# Comparison of crystals that contain gallium by elastic constant C13, refractive index and effective hole mass

This entry collects 12 crystals that contain gallium. For each one, the elastic constant C13, refractive index and effective hole mass were calculated with PBEsol, and the runs were done in VASP.

```
crystal,structure,C13 (GPa),long-wavelength refractive index,hole mass (mₑ)
Ga2CS,P3m1,29.38,2.866,0.3
Sc2Al2GaN5,R-3m,90.36,2.930,0.6
ScAlGaBiO6,R3,85.31,2.329,1.6
AlGaO3,R-3,125.38,1.942,1.6
Lu2GaInO6,R3,115.72,2.136,1.9
ZnGa2Se4,I-4,33.05,2.833,0.3
Al2Ga3InP6,P-4m2,61.08,3.165,0.3
AlGa4P5,I-4m2,61.54,3.183,0.2
Al2GaN3,P3m1,84.11,2.232,0.7
Al2GaP3,I-4m2,64.19,3.006,0.3
NbGaO4,I-4m2,142.51,2.330,1.2
LiGaC,P6_3/mmc,14.28,3.356,0.4
```

Looking down the table, you will see that a higher elastic constant C13 mostly comes with a larger effective hole mass, although not in every case. There are exceptions, LiGaC among them. Its effective hole mass (0.4 mₑ) is larger than that of AlGa4P5 (0.2 mₑ), while its elastic constant C13 (14.28 GPa) is lower than that of AlGa4P5 (61.54 GPa). Likewise, Lu2GaInO6 has a larger effective hole mass than NbGaO4 (1.9 mₑ and 1.2 mₑ), while its elastic constant C13 of 115.72 GPa is lower than the 142.51 GPa found for NbGaO4. If you separate out the 4 crystals that contain oxygen, their mean elastic constant C13 comes to 117.23 GPa. The remaining crystals have a mean of 54.75 GPa. The highest elastic constant C13 in the table belongs to NbGaO4, at 142.51 GPa. At the other end, LiGaC has the lowest elastic constant C13, at 14.28 GPa.